## Computed work function and maximum atomic spin moment across films with (0001) faces that contain ruthenium

None of the values below were measured. The work function and maximum atomic spin moment of these 7 films with (0001) faces that contain ruthenium were calculated with PBEsol in Quantum ESPRESSO.

<table>
<tr><th>crystal</th><th>crystal structure</th><th>film</th><th>work function (eV)</th><th>max. spin moment of an atom (μB)</th></tr>
<tr><td>FeIrRu(0001)</td><td>–</td><td>13 Å, Fe at the surface</td><td>4.7</td><td>2.8</td></tr>
<tr><td>FeRu2(0001)</td><td>–</td><td>13 Å, Fe at the surface</td><td>4.6</td><td>2.7</td></tr>
<tr><td>FeRu(0001)</td><td>–</td><td>8 Å, Fe at the surface</td><td>4.6</td><td>2.6</td></tr>
<tr><td>CoIrRu(0001)</td><td>–</td><td>13 Å, Co at the surface</td><td>5.0</td><td>1.9</td></tr>
<tr><td>CoRu(0001)</td><td>–</td><td>8 Å, Co at the surface</td><td>4.8</td><td>1.7</td></tr>
<tr><td>Co2Ru(0001)</td><td>CdI2 type</td><td>18.3 Å</td><td>5.1</td><td>1.6</td></tr>
<tr><td>Co3Ru(0001)</td><td>P6_3/mmc</td><td>8.0 Å</td><td>5.1</td><td>1.6</td></tr>
</table>

As a rule, the work function falls as the maximum atomic spin moment rises in this table. FeIrRu(0001) and FeRu(0001) go against this tendency. FeIrRu(0001) has the larger maximum atomic spin moment (2.8 μB against 2.6 μB), yet its work function is larger than that of FeRu(0001): 4.7 eV compared with 4.6 eV. The 3 crystals that contain iron have a mean maximum atomic spin moment of 2.7 μB, the others one of 1.7 μB.